Table of change in volume per atom, distance to the site's neighbours and substitution energy for hafnium-doped crystals

The change in volume per atom, distance to the site's neighbours and substitution energy in this table belong to 12 hafnium-doped crystals and result from calculations with PET-MAD-S 1.6 in UPET.

| crystal | crystal structure | defect | change in volume (%) | mean distance to neighbours (Å) | substitution energy (eV) |
|---|---|---|---|---|---|
| Ta2NbIr | Heusler | Hf-doped, cell of 32 atoms | 0.4 | 2.8346 | 0.74 |
| Sc5Si3 | P6_3/mcm | Hf-doped, cell of 48 atoms | −0.3 | 2.8281 | 0.27 |
| Ti3CN2 | P-3m1 | Hf-doped, cell of 24 atoms | 2.0 | 2.1707 | 0.12 |
| Nb | bcc | Hf-doped, cell of 32 atoms | 0.6 | 2.9382 | 0.09 |
| WSiGe | I4mm | Hf-doped, cell of 27 atoms | 1.8 | 2.7100 | −0.27 |
| Ta3Pb | Pm-3n | Hf-doped, cell of 32 atoms | 0.6 | 3.1324 | −0.33 |
| WMo2 | CdI2 type | Hf-doped, cell of 27 atoms | 0.6 | 2.7954 | −0.42 |
| BaSr2Ti3O9 | P-3m1 | Hf-doped, cell of 30 atoms | 2.6 | 2.0561 | −0.78 |
| NbMoN2 | P6_3/mmc | Hf-doped, cell of 32 atoms | 0.6 | 2.2968 | −0.87 |
| TiO2 | P2_1/c | Hf-doped, cell of 24 atoms | 2.8 | 2.1116 | −1.33 |
| TaB2 | P6/mmm | Hf-doped, +0.75% biaxial strain in the (0001) plane, cell of 24 atoms | 0.8 | 2.4592 | −1.37 |
| Cs2TeI6 | Fm-3m | Hf-doped, cell of 36 atoms | −0.7 | 2.8510 | −4.58 |

The change in volume per atom and the distance to the site's neighbours mostly move in opposite directions: where the change in volume per atom is larger, the distance to the site's neighbours is usually smaller. Hf-doped Ta3Pb and Hf-doped Sc5Si3 go against the tendency. The change in volume per atom of Hf-doped Ta3Pb is larger (0.6 %, compared with −0.3 %), and still its distance to the site's neighbours is larger: 3.1324 Å compared with 2.8281 Å. Hf-doped Ta3Pb has the largest distance to the site's neighbours in the table, 3.1324 Å, and Hf-doped BaSr2Ti3O9 has the smallest, 2.0561 Å. Each defect carries no charge. Atoms that enter or leave the crystal come from or go to the pure elements.